For 9 crystals that contain germanium, the table reports the band gaps. These are calculated values: CP2K was used with PBE+D3(BJ) throughout. The crystal structures had been relaxed with r2SCAN before these calculations were made. The mean atomic mass depends only on the formula and is listed for reference, not as a calculated result.

```
crystal            mean atomic mass (u)  band gap (eV)
Si11GeN16 (P1)                       22            4.5
GeO2 (P6_222)                        35            3.3
GeO2 (Pccn)                          35            3.3
SiGe5N8 (Pm)                         36            2.6
Ge5SnN8 (R-3m)                       42            1.4
Li4Cd2GeSnS8 (Pm)                    44            2.2
In2Ge2O7 (Fd-3m)                     44            1.4
K2GeBr6 (P4/mnc)                     70            0.9
SiGeSn2Te8 (Pmmm)                   113            0.0
```

As a general tendency, the mean atomic mass is lower where the band gap is larger. Li4Cd2GeSnS8 and Ge5SnN8 go against this tendency. The band gap of Li4Cd2GeSnS8 (2.2 eV) is larger than that of Ge5SnN8 (1.4 eV), yet its mean atomic mass (44 u) is higher than the mean atomic mass of Ge5SnN8 (42 u). If the table is split into the 3 crystals that contain tin and the rest, the mean band gap is 1.2 eV for the first group and 2.7 eV for the second.

Band gaps calculated with PBE+D3(BJ) are usually smaller than measured ones.